Table of formation energy, density and lattice parameter a for crystals of space group P6_322

Using VASP with PBE, we calculated the formation energy, density and lattice parameter a of 9 crystals of space group P6_322. The table summarises these values. The mean atomic mass is not a calculated result. It follows directly from the chemical formula.

| crystal | formation energy (eV/atom) | density (g/cm³) | a (Å) | mean atomic mass (u) |
|---|---|---|---|---|
| CrAl5 | -0.10 | 3.509 | 4.8290 | 31.2 |
| LiMnF3 | -2.58 | 3.511 | 5.1778 | 23.8 |
| Al5Mo | -0.25 | 4.129 | 4.9120 | 38.5 |
| Zr3S | -0.76 | 5.828 | 5.9126 | 76.4 |
| Zr3Se | -0.41 | 6.204 | 6.1189 | 88.2 |
| Zr3N | -0.95 | 6.517 | 5.6637 | 71.9 |
| Zr3O | -1.40 | 6.662 | 5.6528 | 72.4 |
| Ni3C | 0.03 | 7.915 | 4.5844 | 47.0 |
| Ni3N | 0.03 | 7.941 | 4.6184 | 47.5 |

Crystals with a larger lattice parameter a mostly have a lower formation energy, although this is a tendency rather than a strict rule. Compare Zr3Se with LiMnF3. Although the lattice parameter a of Zr3Se (6.1189 Å) is larger than that of LiMnF3 (5.1778 Å), the formation energy of Zr3Se (-0.41 eV/atom) is higher than that of LiMnF3 (-2.58 eV/atom). We see the same kind of departure when comparing Zr3S with Zr3O. Here Zr3S has the larger lattice parameter a, 5.9126 Å as opposed to 5.6528 Å, and yet its formation energy (-0.76 eV/atom) is higher than that of Zr3O (-1.40 eV/atom). For Zr3O -1.40 eV/atom, Zr3S -0.76 eV/atom, Zr3Se -0.41 eV/atom, which differ only in one element from the same group, the formation energy increases from each crystal to the next.